**Table of effective hole mass and density for crystals that contain titanium**

The table below holds the effective hole mass and density for 8 crystals that contain titanium. All values are computed with LDA in CP2K 2026.2.

| crystal | structure | hole mass (mₑ) | density (g/cm³) |
|---|---|---|---|
| Sc3Ti2N3O4 | I-4m2 | 0.36 | 4.296 |
| PbTiO3 | P4mm | 0.43 | 8.302 |
| Zr3TiSe2O6 | Pm | 0.53 | 5.561 |
| ZrTiAl4O10 | Amm2 | 1.07 | 4.082 |
| TiO2 | Pbcn | 1.41 | 4.476 |
| TiSiO4 | P-42_1m | 1.82 | 4.384 |
| MgTiO3 | C2/m | 2.44 | 3.556 |
| MgTi2GeO6 | R3 | 5.54 | 4.519 |

I find the highest density for PbTiO3 (8.302 g/cm³) and the lowest density for MgTiO3 (3.556 g/cm³). I could not find a clear link between the density and the effective hole mass in these data. TiO2 and MgTi2GeO6 have nearly the same density (4.476 g/cm³ and 4.519 g/cm³), but clearly different effective hole mass: 1.41 mₑ against 5.54 mₑ.